Calculated density of states near the Fermi level, Fermi velocity and density of crystals of space group R3m that contain carbon

The density of states near the Fermi level, Fermi velocity and density in this table were calculated for 8 crystals of space group R3m that contain carbon with PBE. The calculations were run in Quantum ESPRESSO.

| crystal | DOS within 0.2 eV of the Fermi level (states/eV per atom) | mean Fermi velocity (×10⁵ m/s) | density (g/cm³) |
|---|---|---|---|
| GeSn2C | 0.2 | 4.50 | 5.83 |
| HfTiCN | 0.3 | 6.46 | 9.46 |
| TiNbCN | 0.4 | 6.15 | 6.59 |
| ZrTiCS | 0.4 | 2.99 | 5.34 |
| TaSiC2 | 0.4 | 3.65 | 7.80 |
| NbVBC | 0.5 | 3.63 | 6.54 |
| TiCrCN | 0.6 | 2.76 | 5.60 |
| TiWSiC | 0.7 | 3.84 | 8.59 |

The density ranges from 5.34 g/cm³ for ZrTiCS to 9.46 g/cm³ for HfTiCN. Taken as a whole, the table shows a tendency for the density to be higher in crystals whose Fermi velocity is higher. For GeSn2C (Fermi velocity 4.50 ×10⁵ m/s, density 5.83 g/cm³) and TaSiC2 (Fermi velocity 3.65 ×10⁵ m/s, density 7.80 g/cm³), the tendency fails: the higher Fermi velocity belongs to GeSn2C, yet its density is lower.